### Mean nearest-neighbour distance and density of states near the Fermi level for films with (001) faces

Calculations with PBEsol in VASP supplied the mean nearest-neighbour distance and density of states near the Fermi level shown here for 10 films with (001) faces.

```
crystal          crystal structure                     film  mean nearest-neighbour distance (Å)  DOS within 0.2 eV of the Fermi level (states/eV per atom)
Ta2NbC3(001)                I4/mmm                   13.3 Å                                2.169                                                       0.30
Mg2Ag(001)                       –  10 Å, Mg at the surface                                2.812                                                       0.32
Al2Cu(001)                       –  12 Å, Cu at the surface                                2.601                                                       0.36
Cu2Au2SnPb(001)                  –  13 Å, Pb at the surface                                2.703                                                       0.42
NiCu6(001)                       –   8 Å, Cu at the surface                                2.462                                                       0.43
Al9Rh2(001)                 P2_1/c                    4.3 Å                                2.443                                                       0.52
ZrSb(001)                        –   8 Å, Sb at the surface                                2.886                                                       0.56
TiNi3Si4(001)                    –  11 Å, Ti at the surface                                2.282                                                       0.57
TiNbSi4(001)                     –   8 Å, Nb at the surface                                2.535                                                       0.76
Ir(001)                        fcc                   11.5 Å                                2.662                                                       0.97
```

Ir(001) has the highest density of states near the Fermi level in the table, at 0.97 states/eV per atom, and Ta2NbC3(001) the lowest, at 0.30 states/eV per atom. Between mean nearest-neighbour distance and density of states near the Fermi level, the table shows no evident link.